# Exercise on crystals that contain silicon: density of states near the Fermi level and Fermi velocity

Using GPAW 26.7.0 at the PBE level, we computed the density of states near the Fermi level and Fermi velocity of 11 crystals that contain silicon. The table collects these results. Each crystal structure was first relaxed with PBEsol, and the calculations started from these geometries. The column with the mean atomic mass comes straight from the formula, not from the calculations.

\begin{tabular}{lrrrr}
\hline
crystal & structure & mean atomic mass (u) & DOS within 0.2 eV of the Fermi level (states/eV per atom) & mean Fermi velocity (×10⁵ m/s) \\
\hline
TiSi2 & fluorite & 34.7 & 1.08 & 3.580 \\
RuSiGe & half-Heusler & 67.3 & 0.77 & 4.800 \\
TiTaSi2 & R-3m & 71.2 & 0.60 & 4.070 \\
TiNbSi2 & R-3m & 49.2 & 0.59 & 3.577 \\
TiNbSiC & R3m & 45.2 & 0.58 & 4.265 \\
MnRu2Si & Heusler & 71.3 & 0.58 & 2.958 \\
NiSi & P6\_3/mmc & 43.4 & 0.47 & 7.127 \\
NiSi & NiAs type & 43.4 & 0.42 & 7.262 \\
NiSi2 & P4/mmm & 38.3 & 0.36 & 6.491 \\
SiGe & I-4m2 & 50.4 & 0.36 & 13.338 \\
NiSi & Pmmn & 43.4 & 0.27 & 5.870 \\
\hline
\end{tabular}

The density of states near the Fermi level ranges from 0.27 states/eV per atom for NiSi (Pmmn) to 1.08 states/eV per atom for TiSi2. Crystals with a higher density of states near the Fermi level mostly have a lower Fermi velocity, although this is a tendency rather than a strict rule. Compare RuSiGe with MnRu2Si. Although RuSiGe has the higher density of states near the Fermi level of the two (0.77 states/eV per atom against 0.58 states/eV per atom), its Fermi velocity of 4.800 ×10⁵ m/s is higher than the 2.958 ×10⁵ m/s of MnRu2Si. Split the table into the 4 crystals that contain nickel and the rest. The mean density of states near the Fermi level is 0.38 states/eV per atom in the first group and 0.65 states/eV per atom in the second.